Each of the 6 crystals of space group P4/nmm that contain oxygen in the table was calculated with PBE+D3(BJ) in the unnamed code, and the columns give the resulting density and lattice parameter a.

| crystal | density (g/cm³) | a (Å) |
|---|---|---|
| SnSO | 5.90 | 3.5522 |
| ScBiS2O | 5.61 | 3.7702 |
| MgZnSn2O4 | 5.53 | 3.8788 |
| LaBiS2O | 6.32 | 4.0210 |
| LaBiSe2O | 7.02 | 4.1121 |
| LaBiTe2O | 7.18 | 4.2675 |

As a tendency, the density grows with the lattice parameter a across these crystals. The tendency does not hold for MgZnSn2O4 and SnSO. With 3.8788 Å against 3.5522 Å, MgZnSn2O4 leads in lattice parameter a, while its density of 5.53 g/cm³ is lower than the 5.90 g/cm³ of SnSO.

Whether each of these crystals can be made is not shown by calculations of this kind. Some of them exist only on paper.